### Results for crystals of space group Cmmm, Fermi velocities

For 11 crystals of space group Cmmm, I calculated Fermi velocities with PW91 in FLEUR, and the table collects them. All calculations start from structures already relaxed with PBE. The column for mean atomic mass doesn't depend on the calculations at all, only on the formula.

```
crystal  mean atomic mass (u)  mean Fermi velocity (×10⁵ m/s)
FeCo                     57.4                           3.767
FeCoNi2                  58.0                           3.217
Ni3Pd                    70.6                           2.386
TiMo                     71.9                           4.382
TiMo3                    83.9                           4.283
NbMo                     94.4                           7.880
WMo3                    117.9                           7.402
FeCoPt2                 126.2                           3.280
TaNb                    136.9                           5.368
NbW                     138.4                           7.882
TaMo                    138.4                           6.533
```

NbW has the highest Fermi velocity here (7.882 ×10⁵ m/s), and Ni3Pd the lowest (2.386 ×10⁵ m/s). Crystals with a higher mean atomic mass mostly have a higher Fermi velocity as well, though not in every case.

Compare FeCoPt2 with TiMo: FeCoPt2 has the higher mean atomic mass, 126.2 u against 71.9 u, while its Fermi velocity of 3.280 ×10⁵ m/s is lower than the 4.382 ×10⁵ m/s of TiMo. If you take the 3 crystals that contain niobium, their Fermi velocity averages 7.043 ×10⁵ m/s, while the rest come to 4.406 ×10⁵ m/s. TaNb and NbW have nearly the same mean atomic mass (136.9 u and 138.4 u), yet their Fermi velocity differs clearly, 5.368 ×10⁵ m/s against 7.882 ×10⁵ m/s.